**Band gap and volume per atom in a set of crystals that contain lead**

We used VASP 6.6.1 with PW91 to calculate the band gap and volume per atom of 6 crystals that contain lead. The table shows what came out.

```
crystal,band gap (eV),volume per atom (Å³)
BaHf2PbO6 (P4/mmm),3.4,14.534
Ge4Pb (I-4m2),0.0,27.819
PbBi (P4/mmm),0.0,32.229
TaSnPbC (P3m1),0.0,22.349
GePb7 (P-43m),0.0,41.064
CdPbSe2 (P4/mmm),0.0,26.899
```

Crystals with a larger band gap mostly have a smaller volume per atom. Looking at the volume per atom, the two ends are GePb7 (41.064 Å³) and BaHf2PbO6 (14.534 Å³).